# Calculated volume per atom and minimum direct gap of crystals of two elements

The table below lists the volume per atom and minimum direct gap of 10 crystals of two elements, as they were calculated with OFR2 in VASP. The column with the mean atomic mass did not come from the calculations but from the formulas.

| crystal | structure | volume per atom (Å³) | mean atomic mass (u) | minimum direct gap (eV) |
|---|---|---|---|---|
| PbTe | NiAs type | 34.12 | 167.40 | 0.301 |
| SiTe2 | I-42d | 32.97 | 94.43 | 1.570 |
| SiSe2 | I-42d | 25.60 | 62.01 | 2.609 |
| InP | wurtzite | 25.44 | 72.90 | 0.817 |
| K2O | rutile | 25.23 | 31.40 | 0.647 |
| AlP | zinc blende | 20.38 | 28.98 | 3.445 |
| BAs | R-3m | 13.91 | 42.87 | 2.112 |
| GeO2 | rutile | 9.42 | 34.88 | 1.653 |
| Al2O3 | R-3c | 8.54 | 20.39 | 6.266 |
| Li2O | antifluorite | 7.92 | 9.96 | 5.711 |

Among the crystals of the table, Al2O3 had the largest minimum direct gap, at 6.266 eV, and PbTe the smallest, at 0.301 eV. Crystals with a higher mean atomic mass tended to have a smaller minimum direct gap.

One exception was SiSe2: its mean atomic mass was higher than that of K2O (62.01 u against 31.40 u), yet its minimum direct gap, 2.609 eV, was larger than the 0.647 eV of K2O. The mean minimum direct gap was 3.569 eV for the 4 crystals that contain oxygen and 1.809 eV for the others.